Calculated quantities: shear modulus, mean nearest-neighbour distance and formation energy. Set: 10 crystals that contain chlorine. Method: SevenNet-0+D3(BJ). Program: SevenNet 0.13.0.

```
crystal        structure  shear modulus (GPa)  mean nearest-neighbour distance (Å)  formation energy (eV/atom)
Cu2WP2Cl2           Fmm2                   14                                 2.28                     −0.0669
Bi4S4I3Cl             Pm                    9                                 2.80                     −0.6979
MgCd2Cl6           P-31m                    9                                 2.55                     −1.5082
HfSnCl8               P2                    8                                 2.40                     −1.5751
MgZnCl4             P2/m                   11                                 2.47                     −1.6460
Hf2Ti2Br3N4Cl         Pm                   25                                 2.22                     −1.7458
HfTiBrN2Cl            Pm                   25                                 2.21                     −1.7730
Hf2Ti2BrN4Cl3         Pm                   24                                 2.20                     −1.8005
ZrHf2TiCl16           P1                    7                                 2.36                     −1.9288
Li3Cl2F           I4/mmm                   24                                 2.13                     −2.2574
```

The 3 crystals that contain bromine have a mean shear modulus of 25 GPa. The others have a mean of 12 GPa. Mean nearest-neighbour distance and shear modulus tend to move in opposite directions in this table. Compare Bi4S4I3Cl (mean nearest-neighbour distance 2.80 Å, shear modulus 9 GPa) with ZrHf2TiCl16 (mean nearest-neighbour distance 2.36 Å, shear modulus 7 GPa). Here the crystal with the larger mean nearest-neighbour distance has the higher shear modulus.